Listed below are 8 crystals of space group R3m together with their volume per atom, bulk modulus, longitudinal speed of sound and Poisson's ratio. These quantities were computed with PET-OMat-S, and the calculations were run in UPET 0.3.1.

| crystal | volume per atom (Å³) | bulk modulus (GPa) | longitudinal speed of sound (km/s) | Poisson's ratio |
|---|---|---|---|---|
| Cd3Hg2SeS4 | 27.21 | 49.3 | 3.51 | 0.3498 |
| TiTaW5Mo | 16.28 | 249.2 | 4.77 | 0.3485 |
| In5Sb4As | 35.15 | 39.8 | 3.42 | 0.3098 |
| AlCdAsSe | 26.24 | 53.9 | 4.37 | 0.2920 |
| V2MnCoSb2 | 16.49 | 119.0 | 5.09 | 0.2827 |
| SrZrPI | 27.54 | 43.7 | 3.80 | 0.2824 |
| Al3In2As5 | 25.84 | 58.0 | 4.79 | 0.2655 |
| AlGa4P3N2 | 16.78 | 96.0 | 6.31 | 0.2625 |

The highest Poisson's ratio in the table belongs to Cd3Hg2SeS4, with 0.3498. The lowest Poisson's ratio is that of AlGa4P3N2, with 0.2625. In general, the longitudinal speed of sound tends to be lower where the Poisson's ratio is higher. TiTaW5Mo and SrZrPI do not follow the tendency. The Poisson's ratio is 0.3485 for TiTaW5Mo and 0.2824 for SrZrPI, so higher for TiTaW5Mo, while the longitudinal speed of sound of TiTaW5Mo (4.77 km/s) is higher than that of SrZrPI (3.80 km/s). Whether each of these crystals can be made is not settled by calculations of this type, and some have so far been described only on paper.